The calculations used PBE in CP2K and cover 11 crystals that contain titanium. For each, the table gives the volume per atom and formation energy. With PBE, calculated volumes usually exceed measured ones slightly. The densities are correspondingly slightly too low.

```
crystal             volume per atom (Å³)  formation energy (eV/atom)
Ti2Sb (I4/mmm)                     19.20                       -0.46
Ti5Nb (Cm)                         17.61                        0.04
Ti2NbVSi8 (Amm2)                   14.30                       -0.43
CaTiN2 (P-6m2)                     14.02                       -0.92
CaTi2PbO6 (P4mm)                   13.33                       -2.70
Ti3AlNi4 (Im-3m)                   13.30                       -0.42
Ti5Al2C3 (R-3m)                    13.28                       -0.80
Ca2TiSnO6 (P4/mmm)                 12.73                       -2.50
Zr2HfTiO8 (Cmmm)                   12.38                       -3.31
HfTi3O8 (C222)                     12.29                       -3.18
HfTiO4 (I4_1/amd)                  12.27                       -3.23
```

Ti2Sb shows the largest volume per atom, 19.20 Å³. At the other end, HfTiO4 has the smallest volume per atom, 12.27 Å³. There is a tendency for the formation energy to be higher where the volume per atom is larger. A departure from this pattern appears for Ti2Sb and Ti3AlNi4. The volume per atom is larger for Ti2Sb (19.20 Å³) than for Ti3AlNi4 (13.30 Å³), yet the formation energy is lower for Ti2Sb (-0.46 eV/atom) than for Ti3AlNi4 (-0.42 eV/atom). The volume per atom is almost equal for CaTi2PbO6 (13.33 Å³) and Ti5Al2C3 (13.28 Å³), whereas the formation energy is -2.70 eV/atom and -0.80 eV/atom, respectively.